Maximum atomic spin moment and gap between filled and empty levels for point defects in crystals that contain silicon

The table lists 9 point defects in crystals that contain silicon with their maximum atomic spin moment and gap between filled and empty levels. All values were calculated with vdW-DF-C09 in SIESTA. Atomic positions and cells were relaxed beforehand with PBE.

```
crystal    crystal structure                                                               defect  max. spin moment of an atom (μB)  gap between filled and empty levels (eV)
MgSiO3                  C2/m                                           Li-doped, cell of 30 atoms                               0.2                                     0.000
Ni2SiO4               spinel                                           Al-doped, cell of 28 atoms                               1.5                                     0.000
Si5Ge3                  P3m1                           Si vacancy (site 4 of 5), cell of 31 atoms                               0.0                                     0.000
ZrSiO4                 I-4m2  Ta-doped, −3.6% biaxial strain in the (001) plane, cell of 30 atoms                               0.4                                     0.000
Si2GeN4                   Pm                                            S-doped, cell of 28 atoms                               0.3                                     0.034
Si2GeO6                   C2                                           Ga-doped, cell of 36 atoms                               0.2                                     0.039
SiGeN2O                   Cm                                            B-doped, cell of 30 atoms                               0.3                                     0.094
SiGeO4                C222_1                                     F interstitial, cell of 25 atoms                               0.2                                     0.208
Zr2HfSiO8               Cmmm                                           Nb-doped, cell of 48 atoms                               0.7                                     0.575
```

Knowing the maximum atomic spin moment of a crystal here gives no clear hint about its gap between filled and empty levels.